# Table of crystals of the CdI2 type: lattice parameter a and density of states near the Fermi level

With r2SCAN+rVV10 in VASP, the lattice parameter a and density of states near the Fermi level were calculated for 10 crystals of the CdI2 type. The results are listed in the table.

| crystal | a (Å) | DOS within 0.2 eV of the Fermi level (states/eV per atom) |
|---|---|---|
| IrTe2 | 3.946 | 0.56 |
| Te2C | 3.343 | 0.60 |
| NbMo2 | 4.509 | 0.51 |
| MoS2 | 3.221 | 0.40 |
| PtTe2 | 4.045 | 0.39 |
| ZrTe2 | 3.992 | 0.22 |
| RhTe2 | 3.922 | 0.52 |
| CuRu2 | 2.662 | 1.07 |
| HfTe2 | 3.973 | 0.15 |
| IrRu2 | 2.688 | 0.87 |

The density of states near the Fermi level and the lattice parameter a tend to move in opposite directions. A higher density of states near the Fermi level is mostly found with a smaller lattice parameter a. One exception is IrTe2 compared with MoS2: IrTe2 has the higher density of states near the Fermi level of the two (0.56 states/eV per atom against 0.40 states/eV per atom), yet its lattice parameter a is larger (3.946 Å against 3.221 Å). A further exception is given by NbMo2 and HfTe2. The density of states near the Fermi level of NbMo2 is higher, 0.51 states/eV per atom compared with 0.15 states/eV per atom. Its lattice parameter a, however, is larger: 4.509 Å for NbMo2, 3.973 Å for HfTe2. Of all entries, the lattice parameter a of NbMo2 is largest (4.509 Å). That of CuRu2 is smallest (2.662 Å).